Computed density of states near the Fermi level and work function of films with (10-10) faces

We calculated density of states near the Fermi level and work function for 9 films with (10-10) faces with r2SCAN in VASP 6.6.1, and the results are collected in the table below. Before these calculations, the structures were relaxed with a different method, PBE.

```
crystal         crystal structure    film  DOS within 0.2 eV of the Fermi level (states/eV per atom)  work function (eV)
CuPt(10-10)                  R-3m   3.9 Å                                                      0.774                 5.3
NiSb(10-10)             NiAs type  13.7 Å                                                      0.591                 4.7
TiAl(10-10)                 P-3m1   5.1 Å                                                      1.185                 4.2
TaW2(10-10)                 P-3m1  15.8 Å                                                      0.669                 4.2
Al5Mo(10-10)               P6_322  12.8 Å                                                      0.319                 4.1
Hf(10-10)                     hcp  16.6 Å                                                      1.020                 3.9
Zr2HfN3(10-10)              P-3m1   8.4 Å                                                      0.433                 3.7
Hf2TiC3(10-10)              P-3m1   8.4 Å                                                      0.494                 3.7
LaY(10-10)              NiAs type   9.6 Å                                                      1.794                 3.2
```

We could not find any clear link between density of states near the Fermi level and work function in these results. CuPt(10-10) comes out on top for work function with 5.3 eV, while LaY(10-10) sits at the bottom with 3.2 eV.